For 17 crystals of two elements, we calculated the mean nearest-neighbour distance, Fermi velocity and density with optB88-vdW as implemented in VASP 6.6.1.

| crystal | mean nearest-neighbour distance (Å) | mean Fermi velocity (×10⁵ m/s) | density (g/cm³) |
|---|---|---|---|
| Sc3Cu (Cu3Au type) | 3.0451 | 1.4 | 4.13 |
| Ti3Cu (Cu3Au type) | 2.7967 | 1.7 | 5.56 |
| PdPt2 (I4/mmm) | 2.7925 | 3.2 | 17.67 |
| AgPt2 (I4/mmm) | 2.7848 | 3.2 | 16.93 |
| NiSe (NiAs type) | 2.5113 | 4.0 | 7.31 |
| HfSi (Cmmm) | 2.7125 | 5.0 | 9.61 |
| TiAl3 (Cu3Au type) | 2.8110 | 5.1 | 3.40 |
| Al2Co (antifluorite) | 2.4441 | 5.6 | 4.17 |
| MoP (WC type) | 2.4698 | 5.9 | 7.17 |
| WP (WC type) | 2.4763 | 6.4 | 12.05 |
| AlNi (P4/mmm) | 2.5004 | 7.1 | 5.91 |
| NbMo2 (I4/mmm) | 2.7585 | 7.5 | 9.54 |
| MgPd (CsCl type) | 2.7441 | 8.1 | 6.82 |
| NbMo (CsCl type) | 2.7939 | 8.4 | 9.34 |
| Cu2Pd (I4/mmm) | 2.5291 | 8.7 | 9.88 |
| AlCu (CsCl type) | 2.5922 | 9.3 | 5.61 |
| Al2Au (antifluorite) | 2.6221 | 10.9 | 7.51 |

No consistent trend connects the density with the mean nearest-neighbour distance in this table. Across the table, the density spans from 3.40 g/cm³ for TiAl3 up to 17.67 g/cm³ for PdPt2.